**Calculated bulk modulus and maximum zone-centre phonon frequency without LO shift of crystals that contain nitrogen**

This table gives calculated values of bulk modulus and maximum zone-centre phonon frequency without LO shift for 8 crystals that contain nitrogen. The calculations were done with PET-MAD-S 1.6+D3(BJ) in UPET. The mean atomic mass in the table is not a result of the calculations. It follows directly from the chemical formula. Bear in mind that these calculations cannot show whether every one of these crystals can be made. Some of them exist only on paper.

| crystal | structure | mean atomic mass (u) | bulk modulus (GPa) | max. phonon at Γ, no LO shift (cm⁻¹) |
|---|---|---|---|---|
| ScB7N8 | Cm | 14.5 | 150 | 1531 |
| CuC2N3 | Cmcm | 21.6 | 16 | 2334 |
| Mg2SiGeN4 | Pc | 25.7 | 169 | 892 |
| YAlGaN3 | Cm | 37.9 | 172 | 750 |
| YSc2GaN4 | R3m | 38.1 | 195 | 682 |
| YSc3In2N6 | Pmm2 | 44.8 | 190 | 651 |
| InBAsN | P-6m2 | 53.6 | 68 | 731 |
| Lu2ScInN4 | R3m | 70.7 | 187 | 637 |

As a rule, crystals with a higher mean atomic mass have a lower maximum zone-centre phonon frequency without LO shift, though there are exceptions. Compare CuC2N3 with ScB7N8. Although CuC2N3 has the higher mean atomic mass of the two (21.6 u and 14.5 u), its maximum zone-centre phonon frequency without LO shift of 2334 cm⁻¹ is higher than the 1531 cm⁻¹ of ScB7N8. Among the crystals in the table, 3 contain indium. Their mean maximum zone-centre phonon frequency without LO shift is 673 cm⁻¹, whereas the mean for the others is 1238 cm⁻¹. The highest maximum zone-centre phonon frequency without LO shift in this table is that of CuC2N3, 2334 cm⁻¹, while the lowest is that of Lu2ScInN4, 637 cm⁻¹.